The following table gives calculated values for 7 crystals that contain gallium: the density and mean nearest-neighbour distance, obtained with PET-MAD-S 1.6 in UPET.

| crystal | density (g/cm³) | mean nearest-neighbour distance (Å) |
|---|---|---|
| GaIn3N4 (R-3m) | 8.28 | 2.2578 |
| ZrGa (WC type) | 6.79 | 2.9321 |
| GaIn2N3 (Pm) | 6.70 | 2.0363 |
| Sc6GaN7 (Immm) | 4.71 | 2.2072 |
| Al2GaAsN4 (I-42m) | 4.56 | 1.9356 |
| Al4GaSb5 (Imm2) | 4.44 | 2.6723 |
| Ga2CdS4 (I-4) | 3.95 | 2.3233 |

With 8.28 g/cm³, the density of GaIn3N4 is the highest in the table. The density of Ga2CdS4, 3.95 g/cm³, is the lowest. Sorting the crystals by density leaves the mean nearest-neighbour distance without any clear order, so the two appear unrelated in this set.